This log entry collects the effective hole mass, volume per atom and band gap of 6 crystals that contain arsenic, calculated at the HSE06 level in the unnamed code. The column for mean atomic mass is fixed by each formula and was not calculated.

| crystal | structure | hole mass (mₑ) | mean atomic mass (u) | volume per atom (Å³) | band gap (eV) |
|---|---|---|---|---|---|
| GaIn2AsP2 | Cm | 0.17 | 72.7 | 24.7 | 1.198 |
| AlIn2AsP2 | Cm | 0.23 | 65.6 | 24.6 | 1.706 |
| AlInAsP | P3m1 | 0.24 | 61.9 | 24.2 | 1.604 |
| GaAlAs2 | P3m1 | 0.22 | 61.6 | 22.9 | 1.622 |
| Al6SbAsP4 | C222 | 0.31 | 40.2 | 22.2 | 1.804 |
| Ga6SbAsP4 | C222 | 0.19 | 61.6 | 22.1 | 1.523 |

Looking down the band gap column, the values run from 1.198 eV for GaIn2AsP2 to 1.804 eV for Al6SbAsP4. Sorting by band gap roughly sorts by effective hole mass as well, with a larger band gap usually meaning a larger effective hole mass. Compared with AlInAsP, AlIn2AsP2 has a larger band gap, 1.706 eV against 1.604 eV, and nevertheless a smaller effective hole mass, 0.23 mₑ against 0.24 mₑ. Among the 3 crystals that contain gallium, the mean band gap comes to 1.448 eV, while the others have a mean of 1.705 eV.